Substitution energy, change in volume per atom and distance to the site's neighbours, antimony-doped crystals

Table lists 11 antimony-doped crystals with substitution energy, change in volume per atom and distance to the site's neighbours, calculated with PET-OMat-S in UPET 0.3.1.

| crystal | crystal structure | defect | substitution energy (eV) | change in volume (%) | mean distance to neighbours (Å) |
|---|---|---|---|---|---|
| Zr3SiO8 | Cmmm | Sb-doped, cell of 24 atoms | 6.639 | 0.6 | 2.14 |
| Ta2NbN3 | P-62c | Sb-doped, cell of 36 atoms | 6.055 | 2.2 | 2.36 |
| V2Si3C5 | P3m1 | Sb-doped, cell of 40 atoms | 3.182 | 2.3 | 2.09 |
| Si3Ge3N8 | Cc | Sb-doped, cell of 28 atoms | 3.131 | 3.2 | 2.03 |
| LaCuSO | P4/nmm | Sb-doped, cell of 32 atoms | 2.068 | 2.6 | 2.58 |
| Cd2TeSe | R3m | Sb-doped, −1.2% biaxial strain in the (0001) plane, cell of 28 atoms | 1.487 | 0.2 | 2.76 |
| Pb6Te5Se | C2/m | Sb-doped, cell of 24 atoms | 1.275 | −0.5 | 3.17 |
| AlGa3P4 | P-4m2 | Sb-doped, cell of 32 atoms | 1.061 | 2.3 | 2.58 |
| MgHgTeSe | R3m | Sb-doped, cell of 32 atoms | 1.042 | −0.3 | 2.76 |
| PbSe | rock salt | Sb-doped, cell of 32 atoms | 1.002 | 0.3 | 3.02 |
| Si5Ge | C2/m | Sb-doped, cell of 24 atoms | 0.920 | 1.8 | 2.59 |

Where the change in volume per atom is larger, the distance to the site's neighbours is mostly smaller. Sb-doped LaCuSO and Sb-doped Zr3SiO8 go against the trend. Change in volume per atom: 2.6 % and 0.6 %. Distance to the site's neighbours: 2.58 Å and 2.14 Å, so the distance to the site's neighbours of Sb-doped LaCuSO is larger. 4 crystals contain selenium. Their mean distance to the site's neighbours is 2.93 Å, against 2.34 Å for the rest. Energies are for neutral defects, with atoms taken from or returned to the pure elements.